Calculations with r2SCAN in VASP gave the density of states near the Fermi level and density shown below for 6 crystals of space group P2_13. The column for mean atomic mass follows directly from each formula and involves no calculation of the crystal.

```
crystal  mean atomic mass (u)  DOS within 0.2 eV of the Fermi level (states/eV per atom)  density (g/cm³)
ReGe                   129.42                                                        0.7            14.60
PdSi                    67.25                                                        0.3             7.87
PtGe                   133.86                                                        0.3            13.48
CrSi                    40.04                                                        1.0             5.62
NiSi                    43.39                                                        0.3             6.47
PtSi                   111.58                                                        0.2            12.34
```

The extremes of density are 14.60 g/cm³ for ReGe and 5.62 g/cm³ for CrSi. As a rule, the mean atomic mass is higher for the crystals whose density is higher.

The tendency does not hold for ReGe and PtGe. Although ReGe has the higher density, 14.60 g/cm³ against 13.48 g/cm³, its mean atomic mass of 129.42 u is lower than the 133.86 u of PtGe. The heavier atoms of PtGe would raise its density. Its volume per atom of 16.488 Å³, against 14.715 Å³ for ReGe, lowers it by more. Density being mean atomic mass divided by volume per atom, PtGe ends up the less dense crystal.